# Calculated volume per atom and density of crystals of space group I4/mmm that contain beryllium

For 9 crystals of space group I4/mmm that contain beryllium, the volume per atom and density were calculated with PBE, using VASP. The table collects the results.

```
crystal   volume per atom (Å³)  density (g/cm³)
Lu2Be                    22.10             8.99
ZnBe2Te5                 23.62             6.34
BeSe3                    26.50             3.85
BaBe3                    18.79             3.63
Be3TeSe2                 28.34             3.05
CaBe2                    15.86             2.03
Be                        7.89             1.90
Mg3Be                    18.76             1.81
Be5H                      9.75             1.31
```

- As a rule, though not without exceptions, a larger volume per atom goes with a higher density in this table.
- Compare Be3TeSe2 with Lu2Be: a larger volume per atom for Be3TeSe2 (28.34 Å³ against 22.10 Å³) comes with a lower density (3.05 g/cm³ against 8.99 g/cm³).
- Mean atomic mass in u, divided by volume per atom in Å³, times 1.6605, gives the density in g/cm³.